Calculations with r2SCAN in VASP supplied the maximum atomic spin moment and gap between filled and empty levels for the 9 point defects in crystals that contain tungsten listed here. Before these calculations, the structures were relaxed with a different method, PBE.

```
crystal,crystal structure,defect,max. spin moment of an atom (μB),gap between filled and empty levels (eV)
WO3,ReO3 type,"W vacancy, cell of 31 atoms",0.78,0.00
TiWO5,Pmc2_1,"O vacancy (site 5 of 5), cell of 27 atoms",0.58,0.00
HfWO5,Pmma,"W vacancy, cell of 27 atoms",0.96,0.00
Ca2WMoO8,I-4,"Y-doped, cell of 24 atoms",0.37,0.00
W3MoO12,P4,"W vacancy (site 3 of 3), cell of 31 atoms",0.29,0.05
W2MoSe3S3,–,"16.7% I, sheet",0.67,0.11
Na2WO4,spinel,"V-doped, cell of 28 atoms",0.24,0.16
WMoPb2O8,I-4,"In-doped, cell of 24 atoms",0.44,0.54
WMoO6,P4mm,"O interstitial, cell of 33 atoms",1.50,0.97
```

Separating out the 5 crystals that contain molybdenum gives an average gap between filled and empty levels of 0.33 eV for this group and 0.04 eV for all others. No consistent connection between maximum atomic spin moment and gap between filled and empty levels can be read from these values.